### Table of effective electron mass, effective hole mass and volume per atom for crystals that contain scandium

Here we compare 9 crystals that contain scandium. For each one the table gives the effective electron mass, effective hole mass and volume per atom. The values come from PBEsol calculations in VASP 6.6.1. These calculations do not show whether all of these crystals can be made. Some of them exist only on paper.

| crystal | structure | electron mass (mₑ) | hole mass (mₑ) | volume per atom (Å³) |
|---|---|---|---|---|
| ScInB2S6 | R-3 | 0.784 | 0.612 | 18.97 |
| Cs2ScInH6 | Fm-3m | 0.790 | 0.641 | 18.36 |
| Sc2AlBiO6 | P-6m2 | 0.674 | 0.922 | 12.82 |
| YSc5InN7 | Cm | 0.300 | 0.464 | 11.85 |
| Sc2GaIn2N5 | Imm2 | 0.148 | 0.480 | 11.47 |
| ScInBN3 | Cm | 0.364 | 1.093 | 11.34 |
| ScZnGaO4 | Imma | 0.284 | 1.314 | 11.12 |
| Sc3Al2InN6 | P1 | 0.489 | 0.508 | 10.54 |
| Sc2AlGa3In2N8 | C2/m | 0.199 | 0.578 | 10.51 |

At the top of the volume per atom scale stands ScInB2S6, with 18.97 Å³. At the bottom stands Sc2AlGa3In2N8, with 10.51 Å³. The effective electron mass and the volume per atom tend to rise together. A larger effective electron mass usually goes with a larger volume per atom. An exception is Sc3Al2InN6 against Sc2GaIn2N5: Sc3Al2InN6 has the larger effective electron mass of the two (0.489 mₑ against 0.148 mₑ), yet its volume per atom of 10.54 Å³ is smaller than that of Sc2GaIn2N5 (11.47 Å³).